Computed lattice parameter a, elastic constant C13, bulk modulus and transverse speed of sound for crystals of space group P4/nmm

The table below lists the lattice parameter a, elastic constant C13, bulk modulus and transverse speed of sound of 7 crystals of space group P4/nmm, as calculated with EAM in LAMMPS.

| crystal | a (Å) | C13 (GPa) | bulk modulus (GPa) | transverse speed of sound (km/s) |
|---|---|---|---|---|
| CoNiPt | 2.6221 | 175.11 | 192.1 | 1.979 |
| CoNiPd4 | 2.7056 | 163.03 | 182.8 | 2.248 |
| CoAg | 2.7700 | 121.90 | 135.4 | 2.173 |
| CoCu | 2.5263 | 113.87 | 135.8 | 2.542 |
| Ti2CoCu | 3.0482 | 110.78 | 117.2 | 2.368 |
| Ti2NiCu | 3.0588 | 104.53 | 113.6 | 2.428 |
| TiTaCu | 3.2026 | 97.36 | 106.5 | 1.997 |

The table showed a tendency for the bulk modulus to be higher in crystals where the elastic constant C13 was higher. One exception was CoAg, whose elastic constant C13 of 121.90 GPa was higher than the 113.87 GPa of CoCu, while its bulk modulus, 135.4 GPa, was lower than that of CoCu, 135.8 GPa. The highest elastic constant C13 in the table was that of CoNiPt (175.11 GPa), and the lowest was that of TiTaCu (97.36 GPa).